The table below lists bulk modulus and basal-plane Drude plasma energy for 9 crystals of the NiAs type, all calculated with r2SCAN in the unnamed code.

| crystal | bulk modulus (GPa) | basal-plane Drude plasma energy (eV) |
|---|---|---|
| NiS | 146 | 3.81 |
| NbC | 307 | 4.10 |
| NiSe | 125 | 4.38 |
| PdTe | 104 | 5.09 |
| AlRh | 190 | 6.02 |
| PtSb | 138 | 6.52 |
| NiSb | 124 | 6.57 |
| PdSb | 115 | 6.87 |
| AlAg | 102 | 7.25 |

- The bulk modulus and the basal-plane Drude plasma energy tend to move in opposite directions: where the bulk modulus is higher, the basal-plane Drude plasma energy is mostly lower.
- The tendency does not hold for AlRh and NiSe. The bulk modulus is 190 GPa for AlRh and 125 GPa for NiSe, while the basal-plane Drude plasma energy is 6.02 eV and 4.38 eV respectively, so the basal-plane Drude plasma energy of AlRh is higher.
- At one end of the bulk modulus range we find NbC with 307 GPa, and at the other end AlAg with 102 GPa.